Calculated minimum optical phonon frequency and lattice parameter a of crystals of space group R32

Calculations with PBE in the unnamed code were performed for 10 crystals of space group R32, and the resulting minimum optical phonon frequency and lattice parameter a are collected in the table below.

| crystal | min. optical phonon at Γ (cm⁻¹) | a (Å) |
|---|---|---|
| SrGeO3 | -49 | 5.76 |
| NaBe2BO3F2 | -62 | 4.43 |
| InPO3 | -411 | 5.42 |
| AlBiO3 | 72 | 5.53 |
| RbLiTa2O6 | -192 | 5.64 |
| LaScAl2O6 | -202 | 5.30 |
| In4Se3S3 | 47 | 6.84 |
| LuAlO3 | 135 | 5.30 |
| CsBe2BO3F2 | 65 | 4.49 |
| LaAl2BiO6 | -88 | 5.41 |

LuAlO3 is found to have the highest minimum optical phonon frequency in the table (135 cm⁻¹), while InPO3 has the lowest (-411 cm⁻¹). The minimum optical phonon frequency and the lattice parameter a do not appear to be related in any clear way here.

Imaginary phonon frequencies are reported in the table as negative values and are taken to mean that the structure, as given, is not stable.